**Crystals of space group P-3m1: bulk modulus, volume per atom, Poisson's ratio and elastic constant C44**

This entry records calculated bulk modulus, volume per atom, Poisson's ratio and elastic constant C44 for 16 crystals of space group P-3m1. All values were obtained with PBEsol as implemented in VASP.

```
crystal    bulk modulus (GPa)  volume per atom (Å³)  Poisson's ratio  C44 (GPa)
BaSn2                    36.6                  34.6            0.277         30
La2S3                    61.5                  25.5            0.342         41
Sn3SeS2                  59.4                  24.5            0.266         52
MgPb2SeS2                62.6                  23.8            0.288         45
BaLi2S2                  41.8                  22.0            0.234         32
AuRhSn2                 123.0                  20.3            0.359         54
Li2CuBr3                 37.3                  19.3            0.327         13
Ti3Ni2                  140.2                  14.8            0.393         36
Al2Cu                   103.8                  14.4            0.267         81
GaCu2BiO4               115.0                  13.6            0.395         18
Al3Ni2Rh                184.0                  12.3            0.362         47
Sc2GaInO6               167.8                  12.2            0.379         63
Ni2Pd                   212.1                  12.0            0.317         82
ScAlCu2O4               159.8                  11.3            0.342         26
HfTaN2                  305.4                  11.2            0.222        204
TiNb2C3                 301.3                  10.7            0.213        235
```

Of the crystals in the table, HfTaN2 has the highest bulk modulus (305.4 GPa) and BaSn2 the lowest (36.6 GPa). In most cases, a crystal with a larger volume per atom has a lower bulk modulus.

The tendency does not hold for La2S3 and Li2CuBr3. Although the volume per atom of La2S3 is larger (25.5 Å³, compared with 19.3 Å³), its bulk modulus of 61.5 GPa is higher than the 37.3 GPa of Li2CuBr3. Averaged over the 4 crystals that contain sulfur, the bulk modulus is 56.3 GPa. For the others the average is 157.2 GPa.